## Table of net spin moments per atom for crystals of space group P2_1/m

GPAW 26.7.0 was used with PBEsol to calculate the net spin moments per atom of 10 crystals of space group P2_1/m. The table gives the results. The mean atomic mass is not a calculated result. It follows from the formula.

\begin{tabular}{lrr}
\hline
crystal & mean atomic mass (u) & net moment per atom (μB) \\
\hline
Na3MnAsCO7 & 24.83 & 0.38 \\
NbVO4 & 34.64 & 0.33 \\
Mn2SO & 39.48 & 0.00 \\
MnWB4 & 47.00 & 0.07 \\
CrCdO2 & 49.10 & 0.87 \\
AlCo2Ni & 50.89 & 0.66 \\
FeHSe2 & 53.70 & 0.00 \\
MgMnCo2Ag2 & 68.81 & 0.81 \\
Hf2VN3 & 74.99 & 0.16 \\
K2CoI4 & 92.10 & 0.43 \\
\hline
\end{tabular}

Of the crystals listed, 3 contain cobalt. Their net spin moment per atom averages 0.63 μB, against 0.26 μB for the others. Here the net spin moment per atom does not follow the mean atomic mass in any clear pattern.